Table of minimum direct gap, mean nearest-neighbour distance, formation energy and effective electron mass for crystals of four elements

For 11 crystals of four elements, the minimum direct gap, mean nearest-neighbour distance, formation energy and effective electron mass were calculated with r2SCAN, using GPAW, and are collected in the table.

| crystal | structure | minimum direct gap (eV) | mean nearest-neighbour distance (Å) | formation energy (eV/atom) | electron mass (mₑ) |
|---|---|---|---|---|---|
| AlGaIn2Sb4 | P-4m2 | 0.498 | 2.7148 | −0.242 | 0.04 |
| CsGeIBr2 | P4/mmm | 0.541 | 3.0498 | −1.242 | 0.09 |
| AlInSbP | P-4m2 | 0.571 | 2.5477 | −0.336 | 0.10 |
| Zn2CdHgS4 | Cm | 1.316 | 2.3825 | −0.734 | 0.15 |
| K2Cu2TeSe | P4mm | 0.937 | 2.8637 | −0.672 | 0.17 |
| HfTiSn2S8 | C2/m | 0.516 | 2.4990 | −1.038 | 0.26 |
| Zn3SnSe2S2 | Cmm2 | 1.833 | 2.4044 | −0.665 | 0.29 |
| SnPbCl2F2 | P4mm | 3.500 | 2.6695 | −1.884 | 0.45 |
| SrPt2PbO6 | P-6m2 | 1.821 | 2.1650 | −1.154 | 0.75 |
| K2CaC2O6 | R-3m | 5.136 | 1.6614 | −2.184 | 0.86 |
| TiSi2GeO8 | Immm | 2.145 | 1.8164 | −2.610 | 1.11 |

Where the effective electron mass is larger, the minimum direct gap is usually larger too. An exception is seen for HfTiSn2S8 and AlInSbP: HfTiSn2S8 has the larger effective electron mass of the two (0.26 mₑ against 0.10 mₑ), yet its minimum direct gap is smaller (0.516 eV against 0.571 eV). The largest minimum direct gap in the table is found for K2CaC2O6 (5.136 eV), the smallest for AlGaIn2Sb4 (0.498 eV). The mean minimum direct gap is 3.034 eV for the 3 crystals that contain oxygen and 1.214 eV for all others.